**Maximum shift of a host atom and defect formation energy for a set of point defects in crystals that contain zinc**

For this report I calculated the maximum shift of a host atom and defect formation energy of 10 point defects in crystals that contain zinc, using PBE in VASP 6.6.1, and the results are gathered in the table below.

| crystal | crystal structure | defect | max. shift of a host atom (Å) | defect formation energy (eV) |
|---|---|---|---|---|
| Zn3Se2S | P3m1 | S interstitial, cell of 25 atoms | 1.018 | 1.970 |
| MgZn2O3 | P3m1 | Zn interstitial, +0.75% biaxial strain in the (0001) plane, cell of 25 atoms | 0.172 | 3.843 |
| ZnSe | zinc blende | Zn interstitial, cell of 33 atoms | 0.106 | 4.045 |
| Zn3Cd2S5 | R3m | Zn vacancy (site 2 of 3), cell of 29 atoms | 0.108 | 4.114 |
| MgZn3O4 | Amm2 | O vacancy (next to 2 Mg and 2 Zn), cell of 31 atoms | 0.200 | 4.764 |
| MgZnO2 | R-3m | Mg vacancy, −1.6% biaxial strain in the (0001) plane, cell of 27 atoms | 0.183 | 6.941 |
| Mg2ZnO3 | Immm | Mg vacancy, cell of 29 atoms | 0.200 | 7.152 |
| TiZn2O4 | P4_122 | Zn-on-Ti antisite, cell of 28 atoms | 0.140 | 8.022 |
| Sc2ZnS4 | spinel | Sc vacancy, cell of 27 atoms | 0.197 | 8.438 |
| Zn2SiO4 | I-42d | Si vacancy, cell of 27 atoms | 0.382 | 14.036 |

- No clear trend links the defect formation energy to the maximum shift of a host atom in this set of results.
- The S interstitial in Zn3Se2S comes out with the largest maximum shift of a host atom in the table, 1.018 Å, whilst the Zn interstitial in ZnSe has the smallest maximum shift of a host atom, 0.106 Å.
- The 3 crystals that contain sulfur have a mean maximum shift of a host atom of 0.441 Å, whereas the others have a mean of 0.198 Å.

Only neutral defects are considered, and their energies assume that atoms are exchanged with the pure elements.